Maximum atomic spin moments of crystals of four elements

For this exercise I calculated the maximum atomic spin moments of 17 crystals of four elements with PBEsol, running VASP, and collected the results in the table below. Only the mean atomic mass is not a calculated result here. The formula determines it.

| crystal | mean atomic mass (u) | max. spin moment of an atom (μB) |
|---|---|---|
| TiNb2Co4Ag (R-3m) | 72 | 0.89 |
| Mn2CoIrGe2 (P-6m2) | 84 | 2.72 |
| ZrTiNb2O8 (Pm) | 38 | 0.49 |
| Ti4CrAlN2 (P-6m2) | 37 | 2.12 |
| LuFe2B2C (I4/mmm) | 53 | 1.61 |
| Mn2Cd2Te3Se (Cm) | 100 | 4.26 |
| LiMg6CrO8 (P4/mmm) | 21 | 2.74 |
| GaFeP2O6 (R3m) | 28 | 3.95 |
| V2CoPtSi4 (Pm) | 59 | 0.28 |
| HfTi2TaO8 (Pmmm) | 49 | 0.34 |
| MnBiSe2I (C2/m) | 110 | 4.26 |
| Cr2TlBiO6 (Pmm2) | 61 | 1.93 |
| CoPd4PtGe3 (Pm) | 100 | 1.29 |
| HfTi2Cr2N5 (R3m) | 45 | 2.37 |
| AlGaFe2Co4 (P4/mmm) | 56 | 2.73 |
| NbV2WO8 (Cmm2) | 42 | 1.42 |
| LaTiAl2O6 (P4/nbm) | 34 | 0.89 |

The 3 crystals that contain manganese have a mean maximum atomic spin moment of 3.75 μB. For the others the mean is 1.65 μB. In this table, mean atomic mass and maximum atomic spin moment are not related in any clear way.